**Volume per atom and density of crystals that contain arsenic**

In this example, 10 crystals that contain arsenic are compared. Their volume per atom and density were calculated with PBE, using VASP 6.6.1. The column of mean atomic mass was not produced by the calculations. It is simply worked out from the formula.

```
crystal     structure  mean atomic mass (u)  volume per atom (Å³)  density (g/cm³)
Ge2As           P-3m1                  73.4                  24.9              4.9
Ge5As            R-3m                  73.0                  24.7              4.9
ScAl2Sb2As     P6/mmm                  69.6                  23.4              4.9
AuSbAs4        P6/mmm                 103.1                  34.3              5.0
SiAs5          P6/mmm                  67.1                  21.0              5.3
CdSnAs2         I-42d                  95.2                  29.5              5.4
In2BAs3         P-4m2                  77.5                  21.4              6.0
In6As          P4/nmm                 109.1                  28.0              6.5
Sn3As            R-3m                 107.8                  26.8              6.7
In5Sb3As2        P2/m                 108.9                  27.0              6.7
```

A higher mean atomic mass mostly goes with a larger volume per atom in this table, but not in every case. An exception to this tendency is formed by In2BAs3 and Ge5As. The mean atomic mass of In2BAs3 is higher (77.5 u against 73.0 u), yet its volume per atom (21.4 Å³) is smaller than that of Ge5As (24.7 Å³). Of all crystals in the table, AuSbAs4 has the largest volume per atom, 34.3 Å³, while SiAs5 has the smallest volume per atom, 21.0 Å³.

The densities given by PBE are usually slightly too low, because the volumes it gives are usually slightly larger than measured.